## Computed Debye temperature, elastic constant C13, elastic constant C12 and Young's modulus for a set of crystals of space group I4/mmm that contain copper

Each row of the table corresponds to one of 8 crystals of space group I4/mmm that contain copper and gives its Debye temperature, elastic constant C13, elastic constant C12 and Young's modulus. The values were calculated with MACE-MPA-0 using MACE 0.3.16.

```
crystal,elastic Debye temperature (K),C13 (GPa),C12 (GPa),Young's modulus (GPa)
CuIr2,353.44,187.51,128,302.8
Co2Cu,446.91,133.99,79,209.0
CuPd3,291.99,124.97,137,133.1
Ta3Cu4,262.21,137.17,128,128.8
Ti2GaCu,366.67,97.79,70,122.2
Zn2AlCu5,324.37,110.88,100,107.0
AlCd2Cu5,292.32,99.30,36,99.8
AlCu5Hg2,212.26,95.19,45,69.9
```

Of all entries, CuIr2 has the highest Young's modulus, at 302.8 GPa, while AlCu5Hg2 has the lowest Young's modulus, at 69.9 GPa. Across the table, crystals with a higher Young's modulus tend to have a higher elastic constant C13 as well, although the trend is not strict. One departure from this trend is Co2Cu: its Young's modulus of 209.0 GPa is higher than that of Ta3Cu4 (128.8 GPa), yet its elastic constant C13, 133.99 GPa, is lower than the 137.17 GPa of Ta3Cu4. Taken together, the 3 crystals in the table that contain aluminium reach a mean Young's modulus of 92.2 GPa, while the others average 179.2 GPa.